For 16 crystals that contain oxygen, the band gaps were calculated with r2SCAN0 using VASP 6.6.1, and the results are given below. A prior relaxation with PBE provided the crystal structures for these calculations. The mean atomic mass requires no calculation beyond the formula itself.

| crystal | band gap (eV) | mean atomic mass (u) |
|---|---|---|
| HfSiO4 (F-43m) | 7.434 | 45.1 |
| Hf2SiGeO8 (P-4m2) | 7.268 | 48.8 |
| ZrHfO4 (P-4m2) | 7.058 | 55.6 |
| BaMgBO3F (P-6) | 6.859 | 34.2 |
| La2ScInO6 (R3) | 6.672 | 53.4 |
| La2TiO5 (Pnma) | 6.115 | 50.7 |
| ZrHf2TiO8 (I-42m) | 6.054 | 52.0 |
| SrZrO3 (cubic perovskite) | 5.966 | 45.4 |
| Mg2ZnO3 (Immm) | 5.689 | 27.0 |
| Ba2YNbO6 (Fm-3m) | 5.497 | 55.2 |
| BaSrTiSnO6 (Pmmm) | 5.017 | 48.8 |
| Sn2CO6 (C222) | 4.407 | 38.4 |
| LuScO3 (I4/mcm) | 4.001 | 53.6 |
| PbTiO3 (cubic perovskite) | 3.764 | 60.6 |
| ZrHfGe2O8 (Pmmm) | 3.701 | 45.2 |
| GeSnO4 (Cmmm) | 3.637 | 42.6 |

Of all entries, HfSiO4 has the largest band gap, 7.434 eV, and GeSnO4 the smallest, 3.637 eV. The mean atomic mass does not follow the band gap in any clear way here.

With 3.764 eV and 3.701 eV, the band gap of PbTiO3 and ZrHfGe2O8 is almost equal. Their mean atomic mass differs clearly, 60.6 u for PbTiO3 and 45.2 u for ZrHfGe2O8. Averaged over the 3 crystals that contain tin, the band gap is 4.354 eV, compared with 5.852 eV for the rest.